Calculated extinction coefficient at 193 nm, reflectance at 589 nm and refractive index at 193 nm of crystals of three elements

The extinction coefficient at 193 nm, reflectance at 589 nm and refractive index at 193 nm of 11 crystals of three elements appear in the table that follows. They come from calculations with r2SCAN (shifted to the r2SCAN0 gap), carried out in VASP 6.6.1. We should add that the mean atomic mass comes from the formula of each crystal rather than from the calculations.

\begin{tabular}{lrrrr}
\hline
crystal & extinction coefficient at 193 nm & mean atomic mass (u) & reflectance at 589 nm (\%) & refractive index at 193 nm \\
\hline
Ca4H3F5 (P-43m) & 0.000 & 21.5 & 4.5 & 1.73 \\
CaHF (half-Heusler) & 0.000 & 20.0 & 4.9 & 1.80 \\
SrSnO3 (I4/mcm) & 0.246 & 50.9 & 8.6 & 2.06 \\
CdSnP2 (P-4m2) & 2.539 & 73.3 & 28.9 & 2.14 \\
MgSiAs2 (I-42d) & 2.603 & 50.6 & 24.1 & 2.50 \\
AlAgSe2 (I-42d) & 1.319 & 73.2 & 16.4 & 2.69 \\
AgGaS2 (I-42d) & 1.069 & 60.4 & 16.5 & 2.90 \\
AlGa7C6 (Pm) & 2.537 & 41.9 & 24.1 & 3.16 \\
Al3Ga5C6 (Pm) & 2.384 & 35.8 & 22.5 & 3.41 \\
Ti3Bi4O12 (I4/mmm) & 1.268 & 61.7 & 17.0 & 3.54 \\
Al3GaC3 (Pm) & 1.798 & 26.7 & 20.2 & 3.93 \\
\hline
\end{tabular}

Crystals with a higher extinction coefficient at 193 nm tend, on the whole, to have a higher reflectance at 589 nm as well. This does not hold for every pair. Although the extinction coefficient at 193 nm of MgSiAs2 (2.603) is higher than that of CdSnP2 (2.539), the reflectance at 589 nm of MgSiAs2 is lower: 24.1 % against 28.9 %.